**Density of states near the Fermi level and distance to the site's neighbours of point defects in crystals that contain hafnium: calculated values**

This table gives calculated values of the density of states near the Fermi level and distance to the site's neighbours for 6 point defects in crystals that contain hafnium. The calculations used PBE and were carried out in the unnamed code.

| crystal | crystal structure | defect | DOS within 0.4 eV of the Fermi level (states/eV per atom) | mean distance to neighbours (Å) |
|---|---|---|---|---|
| HfSi | Pnma | 25% Nb | 0.37 | 2.7124 |
| Zr2HfTiSi4 | Pm | 25% Nb | 0.38 | 2.6875 |
| HfTaSe4 | – | 12.5% Cl, sheet | 0.39 | 2.6413 |
| ZrHfN2 | P-1 | Cl-doped, cell of 32 atoms | 0.34 | 2.5473 |
| HfWO4 | Pc | Cl-doped, cell of 24 atoms | 0.35 | 2.5127 |
| Hf2Ta3Nb3C8 | Cm | 12.5% O | 0.31 | 2.3612 |

- The highest density of states near the Fermi level in the table belongs to HfTaSe4 with 12.5% Cl, with 0.39 states/eV per atom. The lowest density of states near the Fermi level is that of Hf2Ta3Nb3C8 with 12.5% O, with 0.31 states/eV per atom.
- A higher density of states near the Fermi level is, for the most part, accompanied by a larger distance to the site's neighbours.
- A counterexample is provided by HfTaSe4 with 12.5% Cl and HfSi with 25% Nb. With a density of states near the Fermi level of 0.39 states/eV per atom, HfTaSe4 with 12.5% Cl exceeds the 0.37 states/eV per atom of HfSi with 25% Nb in this respect, yet its distance to the site's neighbours is smaller: 2.6413 Å, as opposed to 2.7124 Å for HfSi with 25% Nb.